### Computed mean nearest-neighbour distance and formation energy in crystals that contain arsenic

The table below lists the mean nearest-neighbour distance and formation energy of 6 crystals that contain arsenic, which I calculated with PBE+D3(BJ) in the unnamed code. The mean atomic mass did not need a calculation and simply followed from the chemical formula.

| crystal | structure | mean nearest-neighbour distance (Å) | formation energy (eV/atom) | mean atomic mass (u) |
|---|---|---|---|---|
| GePbAs2 | R3m | 2.5263 | 0.1612 | 107.42 |
| SiPbAs2 | R3m | 2.4549 | 0.1537 | 96.28 |
| SnPbAs2 | R3m | 2.6665 | 0.0931 | 118.94 |
| Zn6As3BrCl2 | P31m | 2.4282 | -0.3593 | 63.99 |
| Li2TaNbAs2Cl2 | P-6m2 | 2.5809 | -0.5836 | 63.56 |
| BiAsF10 | P4/m | 1.8898 | -1.8567 | 39.49 |

The mean nearest-neighbour distance ranged from 1.8898 Å for BiAsF10 up to 2.6665 Å for SnPbAs2. Crystals with a larger mean nearest-neighbour distance mostly had a higher mean atomic mass as well. One exception was Li2TaNbAs2Cl2: its mean nearest-neighbour distance was larger than that of SiPbAs2 (2.5809 Å against 2.4549 Å), yet its mean atomic mass was lower (63.56 u against 96.28 u).